Table of minimum direct gap and minimum optical phonon frequency for crystals of two elements

The minimum direct gap and minimum optical phonon frequency below were calculated for 13 crystals of two elements with PBEsol, using VASP.

```
crystal  structure  minimum direct gap (eV)  min. optical phonon at Γ (cm⁻¹)
K3P       P6_3/mmc                     0.35                               59
Ag2Se         Cmcm                     0.44                               22
HgSe        P3_121                     0.62                               26
SiGe2         Imm2                     0.97                               83
Ag2S          Cmcm                     0.97                               28
PtAs2         Pa-3                     0.99                              101
Rb2S          Pnma                     2.04                               31
Li3Sb        Fm-3m                     2.45                              180
LiO          P-62m                     2.84                              110
Li2O        rutile                     3.48                              149
ThO2        rutile                     4.21                               60
Y2O3         P-3m1                     4.53                              140
BeF2        P3_121                     8.53                               87
```

A higher minimum optical phonon frequency tends to go with a larger minimum direct gap. Li3Sb and BeF2 are an exception. With 180 cm⁻¹ against 87 cm⁻¹, Li3Sb has the higher minimum optical phonon frequency, yet its minimum direct gap of 2.45 eV is smaller than the 8.53 eV of BeF2.

The minimum optical phonon frequency of K3P and of ThO2 is almost equal, 59 cm⁻¹ and 60 cm⁻¹, yet the minimum direct gap differs clearly, 0.35 eV against 4.21 eV. BeF2 has the largest minimum direct gap in the table, 8.53 eV, and K3P the smallest minimum direct gap, 0.35 eV.